Tabulated are calculated mean nearest-neighbour distance and work function (PBEsol, Quantum ESPRESSO) for 10 films with (010) faces that contain silicon.

```
crystal       crystal structure                    film  mean nearest-neighbour distance (Å)  work function (eV)
WSiC2(010)               Pmn2_1                   6.6 Å                               1.8996               4.488
Ti2SiGe(010)               C2/m                   7.3 Å                               2.5786               4.043
ZrHfSi2(010)             Pmc2_1                   5.2 Å                               2.5463               4.037
TiCoSi(010)                Pnma                   7.3 Å                               2.3111               4.588
TiMoSi2(010)             P2_1/m                   4.0 Å                               2.5113               4.360
TiTaSi4(010)               Amm2                   7.1 Å                               2.4669               4.708
TiSi(010)                  Cmmm                  16.5 Å                               2.6159               3.661
ZrTiSi2(010)             Pmn2_1                  20.1 Å                               2.5089               2.663
HfTiSi2(010)                  –  8 Å, Hf at the surface                               2.6239               3.633
NiPdSi2(010)             Pmn2_1                  16.1 Å                               2.3303               4.848
```

The work function is largest for NiPdSi2(010), at 4.848 eV, and smallest for ZrTiSi2(010), at 2.663 eV. Crystals with a larger mean nearest-neighbour distance mostly have a smaller work function.

An exception is Ti2SiGe(010): its mean nearest-neighbour distance is larger than that of ZrTiSi2(010) (2.5786 Å against 2.5089 Å), yet its work function is larger (4.043 eV against 2.663 eV). TiTaSi4(010) and WSiC2(010) also deviate, since TiTaSi4(010) has the larger mean nearest-neighbour distance (2.4669 Å vs. 1.8996 Å) but the larger work function (4.708 eV vs. 4.488 eV).